# Calculated outward shift of the neighbours, defect formation energy and maximum shift of a host atom for point defects in crystals that contain oxygen

The outward shift of the neighbours, defect formation energy and maximum shift of a host atom in the following table were computed in MACE with MACE-MPA-0, for 8 point defects in crystals that contain oxygen.

| crystal | crystal structure | defect | mean outward shift of neighbours (Å) | defect formation energy (eV) | max. shift of a host atom (Å) |
|---|---|---|---|---|---|
| Mg2SiGeO6 | R3 | O vacancy (site 2 of 2), cell of 39 atoms | 0.023 | 5.4 | 0.4 |
| ScAlBi2O6 | R3 | Sc-on-Bi antisite (site 2 of 2), cell of 30 atoms | -0.185 | -4.9 | 0.3 |
| TiIrO4 | Cmmm | O vacancy (next to 2 Ir and 1 Ti), cell of 23 atoms | -0.015 | 3.4 | 0.2 |
| Sr2TiNbO6 | P4/mmm | Sr vacancy, cell of 29 atoms | 0.085 | 2.8 | 0.1 |
| CaLaAlO4 | I4mm | O vacancy (next to 2 Al), cell of 34 atoms | 0.036 | 6.5 | 0.1 |
| AlGa3O6 | Cm | Al-on-Ga antisite (site 3 of 3), cell of 30 atoms | -0.067 | -2.8 | 0.1 |
| Zr10Al6O | P-31m | Al-on-Zr antisite (site 3 of 3), cell of 34 atoms | -0.043 | 0.0 | 0.1 |
| MgZnO2 | C2/m | Mg-on-Zn antisite, cell of 32 atoms | -0.029 | -2.8 | 0.0 |

The smallest outward shift of the neighbours belongs to the Sc-on-Bi antisite in ScAlBi2O6, at -0.185 Å. The largest belongs to the Sr vacancy in Sr2TiNbO6, at 0.085 Å. As a rule, a higher defect formation energy goes with a larger outward shift of the neighbours in this table, with some exceptions.

The O vacancy in Mg2SiGeO6 and the Sr vacancy in Sr2TiNbO6 go against this. The defect formation energy of the O vacancy in Mg2SiGeO6 is higher (5.4 eV against 2.8 eV), but its outward shift of the neighbours is smaller than that of the Sr vacancy in Sr2TiNbO6 (0.023 Å against 0.085 Å). If you separate the 4 crystals that contain aluminium from the others, the mean outward shift of the neighbours comes to -0.065 Å for them and 0.016 Å for the rest.

For these energies, the defects are taken as neutral, and any atoms added or removed are exchanged with the pure elements.